Results for crystals that contain arsenic: band gaps

In the table, calculated values of the band gaps are given for 9 crystals that contain arsenic. The calculations were performed with GPAW at the MS2 level. Prior to these calculations, the structures were relaxed with PBEsol. The column for the mean atomic mass is given by the formula and does not depend on the calculations.

```
crystal     structure  mean atomic mass (u)  band gap (eV)
NbAs          WC type                 83.91            0.0
Ag2AuAsS4       P-42m                 76.98            0.0
AlInAs2           R3m                 72.91            1.0
Al2SbAs         P-4m2                 62.66            1.1
GaAlAs2         P-4m2                 61.64            1.5
Ga2AsP           C2/m                 61.34            0.7
Ni2AsP          P-6m2                 55.82            0.0
Li4Fe4As3P       Amm2                 42.24            0.0
Na3As        P6_3/mmc                 35.97            0.5
```

When the crystals are divided according to whether they contain aluminium, mean band gaps of 1.2 eV (for the 3 that do) and 0.2 eV (for the others) are found. For the crystals listed, the mean atomic mass does not follow the band gap in any evident way.